What follows is a table of lattice parameter b, density and lattice parameter c for 7 crystals of space group P2_1/m that contain nitrogen, computed with UPET at the PET-OMat-S level.

```
crystal,b (Å),density (g/cm³),c (Å)
Nb2CrMoN2,3.09,8.33,7.561
HfTaNbN3,3.12,12.17,7.698
Sc3AlN4,3.12,4.19,10.347
ZrHfTaN3,3.19,11.86,7.815
Sc2GaInN4,3.19,5.96,10.581
HfSn2N4,3.49,6.67,8.842
Sn3P2N2,3.95,4.75,9.625
```

The density ranges from 4.19 g/cm³ for Sc3AlN4 up to 12.17 g/cm³ for HfTaNbN3. The lattice parameters c and densities in the table broadly move in opposite directions, so that a crystal with a larger lattice parameter c usually has a lower density. An example that runs the other way is HfTaNbN3, whose lattice parameter c of 7.698 Å is larger than the 7.561 Å of Nb2CrMoN2, while its density, 12.17 g/cm³, is higher than the 8.33 g/cm³ found for Nb2CrMoN2. For the 3 crystals that contain hafnium, the mean density comes to 10.23 g/cm³, against 5.81 g/cm³ for the other entries.

It should be kept in mind that calculations like these cannot tell whether all of the crystals can be made, and some of them have so far existed only on paper.